## Computed gap between filled and empty levels and maximum atomic spin moment for bismuth-doped crystals

The following table contains calculated gap between filled and empty levels and maximum atomic spin moment for 6 bismuth-doped crystals. The calculations were done with PBEsol in VASP. The crystal structures had been relaxed with PBE before these calculations.

\begin{tabular}{lrrrr}
\hline
crystal & crystal structure & defect & gap between filled and empty levels (eV) & max. spin moment of an atom (μB) \\
\hline
SiGeS4 & I-4 & Bi-doped, cell of 30 atoms & 0.18 & 0.13 \\
HfSi5N8 & Pm & Bi-doped, cell of 42 atoms & 0.14 & 0.19 \\
W2MoSeS5 & – & Bi-doped, sheet, cell of 27 atoms & 0.05 & 0.20 \\
HfO2 & P2\_1/c & Bi-doped, cell of 24 atoms & 0.04 & 0.17 \\
SrHfO3 & I4/mcm & Bi-doped, cell of 40 atoms & 0.00 & 0.51 \\
KMgF3 & cubic perovskite & Bi-doped, cell of 35 atoms & 0.00 & 0.49 \\
\hline
\end{tabular}

Looking at the gaps between filled and empty levels and maximum atomic spin moments together, a larger gap between filled and empty levels is mostly accompanied by a smaller maximum atomic spin moment. For Bi-doped HfSi5N8 and Bi-doped HfO2, the trend is reversed: Bi-doped HfSi5N8 has the larger gap between filled and empty levels of the two (0.14 eV and 0.04 eV), but the maximum atomic spin moment of Bi-doped HfSi5N8 (0.19 μB) is larger than that of Bi-doped HfO2 (0.17 μB).